Each row is one of 6 crystals of 5 elements. The columns give effective electron mass, formation energy, band gap and Poisson's ratio. Every value was calculated with LDA, using SIESTA.

| crystal | structure | electron mass (mₑ) | formation energy (eV/atom) | band gap (eV) | Poisson's ratio |
|---|---|---|---|---|---|
| ScNbSiGeO8 | I-4m2 | 2.086 | −2.9813 | 3.1 | 0.316 |
| BaSrScTaO6 | F-43m | 0.515 | −3.7284 | 3.0 | 0.241 |
| LiTaNbAgO6 | R3 | 1.063 | −2.6599 | 1.9 | 0.311 |
| ZnAlCdAgS4 | I-4 | 0.174 | −0.8233 | 1.7 | 0.368 |
| Mg3CdTe2SeS | Pmm2 | 0.175 | −0.9218 | 1.5 | 0.366 |
| Mg2ZnHgTe3S | Pmm2 | 0.107 | −0.6170 | 0.6 | 0.364 |

No crystal here exceeds ZnAlCdAgS4 in Poisson's ratio, at 0.368. None falls below BaSrScTaO6, at 0.241. The trend is positive. A higher Poisson's ratio usually comes with a higher formation energy. Not every pair fits. For ScNbSiGeO8, the Poisson's ratio is 0.316, higher than the 0.311 of LiTaNbAgO6. Its formation energy of −2.9813 eV/atom is lower than the −2.6599 eV/atom of LiTaNbAgO6. The 3 crystals that contain sulfur have a mean Poisson's ratio of 0.366. The others average 0.289.